For 13 crystals of space group Cm I computed the formation energy and volume per atom using PBEsol as implemented in VASP. The values are collected below.

<table>
<tr><th>crystal</th><th>formation energy (eV/atom)</th><th>volume per atom (Å³)</th></tr>
<tr><td>Zr7HfS4</td><td>−1.149</td><td>19.63</td></tr>
<tr><td>LiSbSe2</td><td>−0.633</td><td>23.05</td></tr>
<tr><td>Si8GeSnPb2</td><td>0.247</td><td>24.04</td></tr>
<tr><td>LiTiV2O6</td><td>−2.566</td><td>10.31</td></tr>
<tr><td>Be6Te5S</td><td>−0.436</td><td>20.62</td></tr>
<tr><td>TaAg2Pt2</td><td>−0.265</td><td>15.85</td></tr>
<tr><td>Si7GeSnC3</td><td>0.274</td><td>15.14</td></tr>
<tr><td>ZnSnO2</td><td>−1.360</td><td>16.00</td></tr>
<tr><td>CaMg5Se6</td><td>−1.286</td><td>27.42</td></tr>
<tr><td>PtWTe2S2</td><td>−0.318</td><td>21.43</td></tr>
<tr><td>Al2B3AsN4</td><td>−0.685</td><td>8.99</td></tr>
<tr><td>W3Si5Ge</td><td>−0.366</td><td>13.63</td></tr>
<tr><td>Al5Sb2P3</td><td>−0.340</td><td>23.62</td></tr>
</table>

The formation energy ranges from −2.566 eV/atom for LiTiV2O6 to 0.274 eV/atom for Si7GeSnC3. Knowing the volume per atom of a crystal in this table tells me little about its formation energy.